# Results for crystals of the Cu3Au type: maximum zone-centre phonon frequency without LO shift, minimum optical phonon frequency and lattice parameter a

The maximum zone-centre phonon frequency without LO shift, minimum optical phonon frequency and lattice parameter a shown here for 11 crystals of the Cu3Au type come from PET-OMat-S calculations run in UPET.

```
crystal  max. phonon at Γ, no LO shift (cm⁻¹)  min. optical phonon at Γ (cm⁻¹)  a (Å)
Mg3Zr                                   254.6                            178.3  4.464
FeCu3                                   246.1                            164.0  3.632
Ag3Sb                                   128.0                             78.6  4.289
TiRh3                                   212.0                            161.5  3.847
GaAu3                                   122.3                             19.3  4.140
Ti3Rh                                   291.8                            111.7  3.998
Co3Ir                                   204.5                            134.4  3.618
Ni3Au                                   244.2                            134.8  3.689
VPt3                                    174.4                            104.6  3.917
Hf3Ag                                   144.7                             83.5  4.373
NbRh3                                   205.2                            145.2  3.898
```

The table shows a tendency for a higher minimum optical phonon frequency to go along with a higher maximum zone-centre phonon frequency without LO shift. TiRh3 and Ti3Rh go against this tendency. The minimum optical phonon frequency of TiRh3 is higher (161.5 cm⁻¹ against 111.7 cm⁻¹), but its maximum zone-centre phonon frequency without LO shift is lower (212.0 cm⁻¹ against 291.8 cm⁻¹).